### Calculated Debye temperature and Poisson's ratio of crystals of two elements

Listed below are the Debye temperature and Poisson's ratio of 11 crystals of two elements, as calculated with r2SCAN in the unnamed plane-wave code. Unlike the other columns, the mean atomic mass was not calculated but taken from the formula.

| crystal | mean atomic mass (u) | elastic Debye temperature (K) | Poisson's ratio |
|---|---|---|---|
| Mg2Ge (antifluorite) | 40.4 | 469 | 0.16 |
| GeC (zinc blende) | 42.3 | 752 | 0.17 |
| NbSi2 (P6_222) | 49.7 | 696 | 0.18 |
| SiGe (Imm2) | 50.4 | 476 | 0.20 |
| BiSb7 (R3m) | 132.7 | 182 | 0.23 |
| WPb2 (P6_422) | 199.4 | 185 | 0.34 |
| Cd3Ni (Cu3Au type) | 99.0 | 226 | 0.36 |
| Nb2Si (CdI2 type) | 71.3 | 336 | 0.37 |
| V7Cu (I4/mmm) | 52.5 | 379 | 0.39 |
| YPb3 (Cu3Au type) | 177.6 | 106 | 0.42 |
| In3Pb (Cmmm) | 137.9 | 87 | 0.44 |

On the whole, mean atomic mass and Debye temperature move in opposite directions: where the mean atomic mass is higher, the Debye temperature tends to be lower. For NbSi2 and Mg2Ge the tendency is reversed: mean atomic mass 49.7 u against 40.4 u, Debye temperature 696 K against 469 K, so NbSi2 has the higher mean atomic mass but the higher Debye temperature. WPb2 and In3Pb form a further exception. The mean atomic mass of WPb2, 199.4 u, is higher than the 137.9 u of In3Pb, whereas the Debye temperature of WPb2, 185 K, is higher than the 87 K of In3Pb. The highest Debye temperature in the table belongs to GeC, at 752 K, and the lowest to In3Pb, at 87 K. Of the entries, 3 contain lead. Their mean Debye temperature is 126 K, while the remaining crystals average 440 K.